# Minimum direct gap and density: crystals that contain oxygen

Each of the 19 crystals that contain oxygen in this table has its minimum direct gap and density given, calculated with PBE+D3(BJ) in VASP 6.6.1.

| crystal | structure | minimum direct gap (eV) | density (g/cm³) |
|---|---|---|---|
| NaBH4O4 | P2_1/c | 5.14 | 1.98 |
| Si3As2O9 | P6_3/m | 5.02 | 3.32 |
| Si2GeO6 | C222 | 4.61 | 2.82 |
| RbBH8O7 | P-1 | 3.89 | 2.14 |
| LiLaSO | P4/nmm | 3.17 | 4.75 |
| MoO3 | Ama2 | 3.07 | 3.85 |
| InH3O3 | P2_1/c | 3.06 | 4.12 |
| GeO2 | P3_221 | 3.05 | 4.17 |
| Bi2O3 | Pccn | 2.25 | 8.86 |
| MgSO | R3 | 2.13 | 3.02 |
| MgSn5O6 | Pm | 1.87 | 5.66 |
| SnO2 | P3_221 | 1.69 | 5.11 |
| AgAuCl2O8 | R3m | 1.34 | 3.27 |
| SrPbO3 | P6_3mc | 1.28 | 6.12 |
| NiO2 | P6_3/mmc | 1.13 | 4.59 |
| AgBiH4O4 | P2/m | 1.11 | 5.71 |
| MgSn2O3 | C2/m | 1.08 | 4.97 |
| ZnSn7O8 | Cm | 0.97 | 6.12 |
| MgCd2Sn3O6 | P4mm | 0.86 | 5.96 |

The minimum direct gap ranges from 0.86 eV for MgCd2Sn3O6 up to 5.14 eV for NaBH4O4. Crystals with a larger minimum direct gap mostly have a lower density. Bi2O3 and MgSn2O3 go against this. Bi2O3 has the larger minimum direct gap, 2.25 eV to 1.08 eV, while its density of 8.86 g/cm³ is higher than the 4.97 g/cm³ of MgSn2O3. LiLaSO and AgAuCl2O8 also break the tendency. LiLaSO has the larger minimum direct gap of the two, 3.17 eV against 1.34 eV, while its density of 4.75 g/cm³ is higher than the 3.27 g/cm³ of AgAuCl2O8. Of the crystals here, 5 contain tin. The minimum direct gap averages 1.29 eV among them and 2.88 eV among the rest.